Table of densities of states near the Fermi level for crystals that contain silicon

This table gives calculated densities of states near the Fermi level for 10 crystals that contain silicon. The calculations used rSCAN and were run in GPAW. The crystal structures were relaxed beforehand with PBE. Unlike the other columns, the mean atomic mass is derived from the formula rather than from the calculations.

| crystal | structure | mean atomic mass (u) | DOS within 0.2 eV of the Fermi level (states/eV per atom) |
|---|---|---|---|
| NiPt3Si4 | Pm | 94.5 | 0.26 |
| FeRe3Si4 | R3 | 90.9 | 0.50 |
| SiSn | P3m1 | 73.4 | 0.15 |
| Si3Ge4Sn | P3m1 | 61.7 | 0.07 |
| SnGeSiC | R3m | 57.9 | 0.03 |
| ZrTiSi2Ge2 | F222 | 56.8 | 0.34 |
| CoCuSi2 | Pmn2_1 | 44.7 | 0.37 |
| AlSi3 | P-6m2 | 27.8 | 0.36 |
| MgSi3 | P-6m2 | 27.1 | 0.41 |
| Si3C | R3m | 24.1 | 0.16 |

Of the crystals listed, FeRe3Si4 has the highest density of states near the Fermi level, at 0.50 states/eV per atom, and SnGeSiC has the lowest, at 0.03 states/eV per atom. A trend linking the density of states near the Fermi level to the mean atomic mass cannot be discerned among these values. Separating the 3 crystals that contain tin from the rest gives mean density of states near the Fermi level values of 0.08 states/eV per atom and 0.34 states/eV per atom respectively.